**Results on elastic constant C11 and effective electron mass for crystals of three elements**

The following table gives calculated values for 9 crystals of three elements. The elastic constant C11 and effective electron mass were computed with BEEF-vdW, and all runs were performed with VASP 6.6.1.

| crystal | structure | C11 (GPa) | electron mass (mₑ) |
|---|---|---|---|
| LuGaO3 | cubic perovskite | 328.92 | 0.52 |
| YGaO3 | cubic perovskite | 326.71 | 0.53 |
| Sr2SiO4 | I4/mmm | 194.67 | 0.39 |
| ScAuO2 | R-3m | 191.47 | 0.62 |
| Sr2PbO4 | I4/mmm | 160.21 | 0.42 |
| HfSiS4 | I4_1/amd | 138.89 | 0.35 |
| NaBeBi | P6_3/mmc | 101.07 | 0.09 |
| LiGaS2 | I-42d | 65.24 | 0.39 |
| ScAuTe2 | R-3m | 41.19 | 0.26 |

The largest effective electron mass in the table belongs to ScAuO2 (0.62 mₑ), the smallest to NaBeBi (0.09 mₑ). A higher elastic constant C11 is, for the most part, accompanied by a larger effective electron mass. The comparison of LuGaO3 with ScAuO2 runs against this tendency. Although the elastic constant C11 of LuGaO3 is higher, at 328.92 GPa compared with 191.47 GPa, its effective electron mass of 0.52 mₑ is smaller than the 0.62 mₑ of ScAuO2. A distinction can be drawn between the 5 crystals that contain oxygen, with a mean effective electron mass of 0.50 mₑ, and the rest, with 0.27 mₑ.